# Crystals that contain carbon: volume per atom and net spin moment per atom outside the frozen 4f shells

We ran PBE+U calculations in VASP 6.6.1 for 9 crystals that contain carbon. The table shows the resulting volume per atom and net spin moment per atom outside the frozen 4f shells.

<table>
<tr><th>crystal</th><th>volume per atom (Å³)</th><th>net moment per atom, without frozen 4f (μB)</th></tr>
<tr><td>Eu2Ho2C5 (Pbam)</td><td>17.8</td><td>0.00</td></tr>
<tr><td>GdHoPd8C2 (P6/mmm)</td><td>16.1</td><td>0.00</td></tr>
<tr><td>Sm3GdCo14C6 (P6/mmm)</td><td>11.4</td><td>0.14</td></tr>
<tr><td>GdHo3Ir14C6 (P6/mmm)</td><td>14.3</td><td>0.29</td></tr>
<tr><td>Gd2Tb6Ir5C12 (C2/m)</td><td>15.3</td><td>0.57</td></tr>
<tr><td>Gd2ErRh13C2 (P6/mmm)</td><td>15.8</td><td>0.81</td></tr>
<tr><td>NdEuC5 (C2/c)</td><td>15.0</td><td>1.04</td></tr>
<tr><td>EuTmMnC2 (Pnma)</td><td>16.3</td><td>1.35</td></tr>
<tr><td>Gd4ErRe2C7 (Cmmm)</td><td>14.6</td><td>2.02</td></tr>
</table>

The largest volume per atom is found for Eu2Ho2C5 (17.8 Å³), the smallest volume per atom for Sm3GdCo14C6 (11.4 Å³). We see no clear link between the net spin moment per atom outside the frozen 4f shells and the volume per atom here. For the 6 crystals that contain gadolinium, the volume per atom averages 14.6 Å³. The remaining crystals average 16.4 Å³.